The table lists ionisation energy and minimum direct gap for 9 films with (100) faces, calculated at the PBE+D4 level with CP2K 2026.2. Before these calculations, each structure was relaxed with PBEsol.

<table>
<tr><th>crystal</th><th>crystal structure</th><th>film</th><th>ionisation energy (eV)</th><th>minimum direct gap (eV)</th></tr>
<tr><td>SiO2(100)</td><td>Pna2_1</td><td>5.1 Å</td><td>8.7</td><td>6.758</td></tr>
<tr><td>Ga2O3(100)</td><td>C2/m</td><td>17.9 Å</td><td>7.0</td><td>2.259</td></tr>
<tr><td>CsSrBr3(100)</td><td>Pnma</td><td>8.4 Å</td><td>6.5</td><td>4.204</td></tr>
<tr><td>Zn2HgSeS2(100)</td><td>Imm2</td><td>7.9 Å</td><td>5.7</td><td>1.580</td></tr>
<tr><td>In3AsP2(100)</td><td>I-4m2</td><td>6.3 Å</td><td>5.1</td><td>1.017</td></tr>
<tr><td>Cd3Hg2Te5(100)</td><td>I-4m2</td><td>6.9 Å</td><td>5.0</td><td>1.309</td></tr>
<tr><td>AlGa4As5(100)</td><td>I-4</td><td>9.0 Å</td><td>4.9</td><td>0.937</td></tr>
<tr><td>In5Sb2As3(100)</td><td>I-4m2</td><td>8.9 Å</td><td>4.6</td><td>0.658</td></tr>
<tr><td>Sr4Sb2O(100)</td><td>I4/mmm</td><td>9.9 Å</td><td>2.7</td><td>0.434</td></tr>
</table>

Crystals with a higher ionisation energy mostly have a larger minimum direct gap as well. Ga2O3(100) and CsSrBr3(100) run against this trend. The ionisation energy of Ga2O3(100) is higher (7.0 eV against 6.5 eV), but its minimum direct gap is smaller (2.259 eV against 4.204 eV). The minimum direct gap is largest for SiO2(100), at 6.758 eV, and smallest for Sr4Sb2O(100), at 0.434 eV. The 3 crystals that contain arsenic have a mean minimum direct gap of 0.871 eV, against 2.757 eV for the rest.